### Calculated transverse speed of sound, elastic constant C12 and elastic constant C11 for crystals that contain indium

I ran MACE-MPA-0+D3(BJ) calculations in MACE for 14 crystals that contain indium, and the table gives their transverse speed of sound, elastic constant C12 and elastic constant C11.

```
crystal      structure  transverse speed of sound (km/s)  C12 (GPa)  C11 (GPa)
Al2GaInO6        P-3m1                               4.1        167     299.48
YSc2In2N5         R-3m                               4.1        118     361.88
ScInO3             R-3                               3.6        142     281.10
Y2AlIn2N5         R-3m                               3.6        138     290.33
ScInO3             R32                               3.5        140     277.99
GaInCu2O4        P-3m1                               2.6         82     176.73
In4PN3           P-43m                               2.4        100     142.59
Al4InSb4P          I-4                               2.4         43      87.94
Al2GaInSb4       P-4m2                               2.2         26      92.89
In5SbAs2P2       I-4m2                               2.0         35      93.97
AlGa2In2Sb5        R3m                               2.0         34      84.33
InAgPt3O8          R3m                               1.8        122     213.08
InAgSe2          P-4m2                               1.2         30      64.75
AlIn3Bi4          P3m1                               1.2         34      49.33
```

Where the elastic constant C11 is higher, the transverse speed of sound is mostly higher too. The tendency does not hold for InAgPt3O8 and Al4InSb4P. With 213.08 GPa against 87.94 GPa, InAgPt3O8 has the higher elastic constant C11, but its transverse speed of sound, 1.8 km/s, is lower than that of Al4InSb4P, 2.4 km/s. Averaged over the 3 crystals that contain scandium, the transverse speed of sound is 3.7 km/s. For the rest it is 2.3 km/s.